We ran LDA calculations in SIESTA 5.4.2 on 10 crystals that contain nitrogen, and what you see in the table are the resulting minimum direct gaps. One thing to keep in mind: the structures were relaxed beforehand with a different method, PBE. The mean atomic mass is set by the formula alone, and the calculations don't enter into it.

```
crystal            minimum direct gap (eV)  mean atomic mass (u)
YScAlN3 (I4mm)                        0.45                    34
ZrRuN2 (R-3m)                         0.60                    55
Zn2GeSnN4 (Pc)                        0.84                    47
Hf3Ti3N8 (Imm2)                       0.89                    57
Nb3N5 (Cmcm)                          0.95                    44
Al3InN4 (P3m1)                        1.47                    31
Sc2GaInN4 (I-4m2)                     1.57                    41
ZrSi2N4 (Pm)                          2.17                    29
YAl5N6 (P3m1)                         2.53                    26
AlGaB2N4 (Pm)                         4.19                    22
```

- Among these crystals, AlGaB2N4 has the largest minimum direct gap, 4.19 eV, while YScAlN3 has the smallest, 0.45 eV.
- There's a tendency here in the other direction. Where the minimum direct gap is larger, the mean atomic mass is usually lower.
- Against the trend, Hf3Ti3N8 has a larger minimum direct gap than YScAlN3, 0.89 eV against 0.45 eV, and a mean atomic mass that is higher, 57 u against 34 u.
- Averaged over the 4 crystals that contain aluminium, the minimum direct gap is 2.16 eV, while the others come to 1.17 eV.